**Computed density of states near the Fermi level and mean nearest-neighbour distance across crystals of space group I4/mmm**

Collected below are 20 crystals of space group I4/mmm and their density of states near the Fermi level and mean nearest-neighbour distance, each value the result of a PBEsol calculation in VASP 6.6.1.

```
crystal   DOS within 0.2 eV of the Fermi level (states/eV per atom)  mean nearest-neighbour distance (Å)
Al2In                                                           0.4                                 2.89
Nd2FeO4                                                         1.9                                 2.13
La2AsO2                                                         0.2                                 2.56
BaAg2As2                                                        0.4                                 2.82
NdRh2Si2                                                        0.5                                 2.54
Fe2PdPt                                                         0.6                                 2.65
Li3Al                                                           0.4                                 2.82
TiGe2                                                           0.6                                 2.75
SrIn4                                                           0.3                                 3.02
ThAu2Si2                                                        0.3                                 2.59
Na2PdH2                                                         0.1                                 1.96
Cd4SnSe5                                                        0.2                                 2.81
CoNi2Ge6                                                        0.3                                 2.43
Ni2PtSi6                                                        0.3                                 2.36
Cd2SnSe3                                                        0.2                                 2.81
LuFe2B2C                                                        0.5                                 1.84
GdRu2Si2                                                        0.5                                 2.52
ZnCu2                                                           0.3                                 2.53
Si2Ge                                                           0.5                                 2.66
Al3Cu2                                                          0.3                                 2.60
```

Whatever connection there may be between mean nearest-neighbour distance and density of states near the Fermi level, it does not show up in these numbers. SrIn4 tops the list for mean nearest-neighbour distance with 3.02 Å, while LuFe2B2C comes last with 1.84 Å.